# Elastic constant C33, mean nearest-neighbour distance and maximum zone-centre phonon frequency without LO shift for crystals of space group I-42m

The table lists 8 crystals of space group I-42m. For each, it gives the elastic constant C33, mean nearest-neighbour distance and maximum zone-centre phonon frequency without LO shift. The values were calculated with MACE-MPA-0 in MACE 0.3.16.

```
crystal     C33 (GPa)  mean nearest-neighbour distance (Å)  max. phonon at Γ, no LO shift (cm⁻¹)
HfTiNb2O8         271                                 1.97                                 674.3
Mg2ZnCdSe4         58                                 2.55                                 260.6
In2CdGeAs4         63                                 2.56                                 227.3
In2CdGeSb4         51                                 2.75                                 192.7
NiPb3P4            60                                 2.39                                 301.8
In2CdGeBi4         36                                 2.85                                 160.2
In2CdGeP4          87                                 2.45                                 323.3
TiMnCu2S4          83                                 2.32                                 371.2
```

Of all the crystals, HfTiNb2O8 reached the highest elastic constant C33: 271 GPa. In2CdGeBi4 had the lowest elastic constant C33: 36 GPa. Maximum zone-centre phonon frequency without LO shift and elastic constant C33 tended to rise together. A higher maximum zone-centre phonon frequency without LO shift usually came with a higher elastic constant C33. An exception appeared with Mg2ZnCdSe4. Its maximum zone-centre phonon frequency without LO shift of 260.6 cm⁻¹ exceeded the 227.3 cm⁻¹ of In2CdGeAs4. Its elastic constant C33 of 58 GPa was nonetheless lower than that of In2CdGeAs4, which was 63 GPa. The mean elastic constant C33 was 59 GPa for the 5 crystals that contain cadmium. It was 138 GPa for all other crystals. Down one group of the periodic table, the elastic constant C33 went down step by step: In2CdGeP4 87 GPa, In2CdGeAs4 63 GPa, In2CdGeSb4 51 GPa, In2CdGeBi4 36 GPa.